We report the density of states near the Fermi level and net spin moment per atom of 10 crystals of two elements. All values were obtained from HSE06 calculations performed with the unnamed code.

```
crystal   structure  DOS within 0.2 eV of the Fermi level (states/eV per atom)  net moment per atom (μB)
MoO2       P4_2/mnm                                                      0.073                      0.67
FeCo      CsCl type                                                      0.141                      2.50
Fe3As         Pm-3n                                                      0.172                      2.26
NiPt         P4/mmm                                                      0.363                      0.74
TiCu7         Fm-3m                                                      0.507                      0.25
VRh       CsCl type                                                      0.529                      1.03
Fe7Co         Fm-3m                                                      0.656                      2.92
Ni2Rh7        P-31m                                                      0.658                      0.51
TiCu3    Cu3Au type                                                      0.738                      0.61
MnCo      CsCl type                                                      0.824                      2.88
```

The highest density of states near the Fermi level in the table, 0.824 states/eV per atom, belongs to MnCo, and the lowest, 0.073 states/eV per atom, to MoO2. Within this table, no clear relation between the net spin moment per atom and the density of states near the Fermi level is apparent.